# The minimum optical phonon frequency, maximum zone-centre phonon frequency without LO shift and lattice parameter a of crystals of space group P4/nmm that contain oxygen

The table below lists the minimum optical phonon frequency, maximum zone-centre phonon frequency without LO shift and lattice parameter a of 8 crystals of space group P4/nmm that contain oxygen, all calculated with rev-vdW-DF2 in VASP.

```
crystal  min. optical phonon at Γ (cm⁻¹)  max. phonon at Γ, no LO shift (cm⁻¹)  a (Å)
BaO                                112.4                                   310  4.707
SrO                                130.5                                   375  4.429
BaSnO2                            -150.4                                   398  4.369
CdO                               -220.6                                   445  4.204
MgGeO2                            -169.7                                   728  3.882
SnO                                111.2                                   444  3.846
GeSnO2                              31.5                                   523  3.730
NiO                                170.1                                   607  3.719
```

- The data suggest that the lattice parameter a tends to decrease as the maximum zone-centre phonon frequency without LO shift increases, even if not every crystal follows this.
- One exception concerns MgGeO2 and GeSnO2. The maximum zone-centre phonon frequency without LO shift is higher for MgGeO2 (728 cm⁻¹) than for GeSnO2 (523 cm⁻¹), while the lattice parameter a of MgGeO2, at 3.882 Å, is larger than that of GeSnO2, at 3.730 Å.
- The lattice parameter a ranges from 3.719 Å for NiO up to 4.707 Å for BaO.

Negative values in this table should be read as imaginary phonon frequencies. Where one appears, the structure is not stable in the form considered.